Band gap and effective electron mass of crystals that contain silver

For 9 crystals that contain silver, the band gap and effective electron mass were calculated with PBEsol using SIESTA. The results are collected in the following table. The geometries were not optimized with the present method. They had been relaxed with r2SCAN in advance. The column for mean atomic mass requires no calculation, since it is determined by the chemical formula.

```
crystal         structure  band gap (eV)  electron mass (mₑ)  mean atomic mass (u)
AgC2N3               Cmcm            2.9                0.43                 28.99
Nb8Ag2O21            C2/m            1.7                1.48                 41.77
Mg4Ga2Ag2Se3S5         P1            1.9                0.18                 53.10
Mg2GaAgSe2S2       Pmn2_1            1.9                0.17                 56.03
Mg4Ga2Ag2Se7S          Pm            1.6                0.15                 64.83
Mg2GaAgSe4         Pmn2_1            1.6                0.14                 67.76
Rb3Ag3As2            R-3m            1.4                0.33                 91.23
K2TiAg2Te4       P4_2/mcm            0.8                1.31                 94.69
Cs2AgBiI2Br4       I4/mmm            1.0                0.25                115.61
```

The crystals Nb8Ag2O21 and Mg2GaAgSe4 mark the two ends of the range in effective electron mass, with 1.48 mₑ and 0.14 mₑ, respectively. Knowledge of the effective electron mass of a crystal in this table gives little indication of its mean atomic mass. The 4 crystals that contain selenium have a mean effective electron mass of 0.16 mₑ, compared with 0.76 mₑ for the remaining ones.